The following table gives the density of states near the Fermi level and Fermi velocity for 8 crystals of the CsCl type. These values come from LDA+SOC calculations carried out in FLEUR. The calculations start from structures previously relaxed with PBEsol. The mean atomic mass follows from the formula alone and does not depend on the calculations.

```
crystal	DOS within 0.2 eV of the Fermi level (states/eV per atom)	mean atomic mass (u)	mean Fermi velocity (×10⁵ m/s)
LuMg	1.157	100	3.5
LuHg	0.785	188	4.5
LiAg	0.291	57	10.1
ScAg	0.866	76	4.2
LuCd	0.840	144	4.2
ZrRu	0.308	96	6.3
MgAg	0.287	66	12.9
LuZn	0.905	120	3.7
```

The highest Fermi velocity in the set belongs to MgAg, at 12.9 ×10⁵ m/s, while LuMg has the lowest Fermi velocity, at 3.5 ×10⁵ m/s. Crystals with a higher Fermi velocity tend to have a lower density of states near the Fermi level. Along the series LuZn 3.7 ×10⁵ m/s, LuCd 4.2 ×10⁵ m/s, LuHg 4.5 ×10⁵ m/s, each step down the group raises the Fermi velocity. Averaged over the 3 crystals that contain silver, the Fermi velocity is 9.1 ×10⁵ m/s, against 4.4 ×10⁵ m/s for the other crystals.